# Calculated maximum shift of a host atom and defect formation energy of point defects in crystals that contain palladium

The table lists the maximum shift of a host atom and defect formation energy of 13 point defects in crystals that contain palladium. The values were calculated with MACE-MPA-0 in MACE 0.3.16.

| crystal | crystal structure | defect | max. shift of a host atom (Å) | defect formation energy (eV) |
|---|---|---|---|---|
| Au3Pd | Cu3Au type | N interstitial, cell of 33 atoms | 0.147 | 3.4 |
| NiPdSi2 | Pmn2_1 | Ni vacancy, cell of 31 atoms | 0.128 | 1.9 |
| Pd3Pt | Cu3Au type | Pt vacancy, cell of 31 atoms | 0.031 | 1.4 |
| Pd | fcc | O interstitial, cell of 28 atoms | 0.240 | 1.2 |
| SrPd2As2 | P4/nmm | Pd-on-As antisite (5-fold site), cell of 30 atoms | 0.248 | 1.2 |
| Pd6Si2Ge | P3 | Ge-on-Si antisite (site 2 of 2), cell of 27 atoms | 0.056 | 0.6 |
| ThPd3 | P6_3/mmc | H interstitial, cell of 33 atoms | 0.058 | 0.3 |
| Na2PdC2 | P-3m1 | Na interstitial, cell of 31 atoms | 0.434 | 0.1 |
| MgPd | CsCl type | Mg-on-Pd antisite, cell of 32 atoms | 0.105 | 0.0 |
| NiPd | C2/m | Pd-on-Ni antisite (next to 7 Ni and 5 Pd), cell of 24 atoms | 0.086 | 0.0 |
| PdS | NiAs type | O interstitial, +2% biaxial strain in the (0001) plane, cell of 37 atoms | 0.911 | -0.6 |
| Pd3Ru | P6_3/mmc | B interstitial, cell of 25 atoms | 0.134 | -0.9 |
| Hf2Pd | antifluorite | O interstitial, cell of 25 atoms | 0.156 | -3.6 |

These crystals show no clear trend in the defect formation energy with the maximum shift of a host atom. The maximum shift of a host atom ranges from 0.031 Å for the Pt vacancy in Pd3Pt to 0.911 Å for the O interstitial in PdS.

All defects here are neutral, and their energies refer to atoms exchanged with the pure elements.